Values of surface energy, density of states near the Fermi level, work function and mean nearest-neighbour distance for 13 films that contain zinc. They were calculated in VASP 6.6.1 with PBEsol.

```
crystal          crystal structure    film  surface energy (J/m²)  DOS within 0.2 eV of the Fermi level (states/eV per atom)  work function (eV)  mean nearest-neighbour distance (Å)
ScZn(110)                CsCl type   9.3 Å                    1.5                                                       1.30               3.855                                2.832
Zn2Al3(010)                   Immm   7.1 Å                    1.0                                                       0.47               4.135                                2.746
NaLaZn2Ag2(010)                 Cm   9.3 Å                    0.9                                                       0.67               3.482                                2.744
LaZn2(110)                    Imma   3.9 Å                    1.2                                                       1.30               3.049                                2.711
ZnAl2(10-10)             CdI2 type   7.3 Å                    1.0                                                       0.43               4.154                                2.658
YZnPt(110)                    I4mm   5.0 Å                    1.0                                                       0.75               3.270                                2.638
GdZnSi(11-20)                P-6m2  10.2 Å                    1.6                                                       0.70               3.964                                2.581
Zr2ZnAl2Ni(010)               C2/m   3.8 Å                    1.8                                                       0.99               4.130                                2.575
ZnCu(110)                CsCl type  12.3 Å                    1.4                                                       0.29               4.738                                2.516
ZnAlPd(110)           half-Heusler  10.4 Å                    1.2                                                       0.42               4.371                                2.496
ZnNi(110)                   P4/mmm   9.4 Å                    1.9                                                       0.49               4.571                                2.451
Zn4Ni3Ag(010)                 Cmmm   6.0 Å                    2.0                                                       0.53               4.561                                2.447
ZnCuSe2(11-20)                 R3m   5.8 Å                    0.5                                                       0.90               5.659                                2.338
```

The largest work function is that of ZnCuSe2(11-20), at 5.659 eV. The smallest work function is that of LaZn2(110), at 3.049 eV. The mean nearest-neighbour distance mostly runs against the work function. A larger work function tends to mean a smaller mean nearest-neighbour distance. An example that breaks the trend is Zn2Al3(010), whose work function of 4.135 eV is larger than the 3.270 eV of YZnPt(110), but whose mean nearest-neighbour distance of 2.746 Å is larger than the 2.638 Å of YZnPt(110).